Below you will find 15 crystals of space group P-43m. Their density and volume per atom were calculated with PBE, and VASP was the program used. Keep in mind that the mean atomic mass needs no calculation of this kind, since the formula already fixes it.

```
crystal   density (g/cm³)  volume per atom (Å³)  mean atomic mass (u)
Ta4N                14.30                 17.14                   148
HfTe4                6.49                 35.26                   138
CdHg3Se4             6.99                 30.57                   129
MgTe4                5.45                 32.58                   107
AgRh4                9.16                 18.84                   104
As4Se                4.27                 29.45                    76
Ga4BAs3              5.03                 21.24                    64
Zn3CdS4              4.20                 21.60                    55
SnS4                 3.65                 22.48                    49
Zn4SeO3              5.51                 14.63                    49
Zn3CuS4              4.11                 19.60                    48
CoSi4                3.61                 15.76                    34
CrAl3N4              3.59                 10.91                    24
SiF7                 1.69                 19.83                    20
LiBe4                1.30                 10.94                     9
```

As a general pattern, the density tends to be higher where the mean atomic mass is higher. Some crystals may not follow it. Exceptions do occur, such as As4Se compared with Zn4SeO3. With 76 u against 49 u, As4Se has the higher mean atomic mass, but its density (4.27 g/cm³) is lower than that of Zn4SeO3 (5.51 g/cm³). The atoms of As4Se are heavier, yet As4Se is the less dense of the two. The reason is that they take up more room: 29.45 Å³ per atom against 14.63 Å³ for Zn4SeO3. Density is mean atomic mass divided by volume per atom, so the extra volume more than makes up for the extra mass. Keep in mind that volumes from PBE usually come out slightly larger than measured, which makes the densities slightly too low.